### Electron affinity, band gap and ionisation energy of films that contain chlorine

Using VASP with PBE+D4, we computed the electron affinity, band gap and ionisation energy of 6 films that contain chlorine. The results are listed in the table. Before these calculations, all structures had been relaxed with PBE.

| crystal | crystal structure | film | electron affinity (eV) | band gap (eV) | ionisation energy (eV) |
|---|---|---|---|---|---|
| CsAgCl2(001) | Cmcm | 11.6 Å | 2.76 | 2.71 | 5.5 |
| CsClO4(001) | F-43m | 16.2 Å | 1.81 | 5.20 | 7.0 |
| CsMgCl3(11-20) | P6_3/mmc | 14.9 Å | 2.08 | 4.69 | 6.8 |
| KCl(110) | CsCl type | 13.6 Å | 1.33 | 4.23 | 5.6 |
| K2BrCl(11-20) | R-3m | 9.2 Å | 1.67 | 4.00 | 5.7 |
| KAlClF3(100) | – | 7 Å, Cl at the surface | 2.66 | 5.13 | 7.8 |

The ionisation energy ranged from 5.5 eV for CsAgCl2(001) to 7.8 eV for KAlClF3(100). When the crystals were compared, those with a larger band gap mostly also had a higher ionisation energy. An exception to this was CsClO4(001): its band gap (5.20 eV) was larger than that of KAlClF3(100) (5.13 eV), but its ionisation energy (7.0 eV) was lower than that of KAlClF3(100) (7.8 eV).